Calculated values (r2SCAN, GPAW) of the maximum atomic spin moment and ionisation energy for 12 single layers follow. All calculations use structures relaxed earlier with PBE.

```
crystal     max. spin moment of an atom (μB)  ionisation energy (eV)
FeCl3                                   3.96                     7.9
CrCl3                                   2.79                     7.5
VBiBr6                                  1.85                     6.6
CrI3                                    2.96                     6.2
MnBi2S4                                 4.34                     5.9
Cu2ReBr6                                2.21                     5.9
CrMoGe2Se6                              2.98                     5.7
MnPtSe4                                 3.28                     5.6
VTeSe                                   1.21                     5.4
VTe2                                    1.21                     5.2
MnBi2Te4                                4.28                     5.1
VRhSn2Te6                               1.90                     5.0
```

No clear link between maximum atomic spin moment and ionisation energy appears here. Of all entries, FeCl3 has the highest ionisation energy, at 7.9 eV, and VRhSn2Te6 the lowest, at 5.0 eV.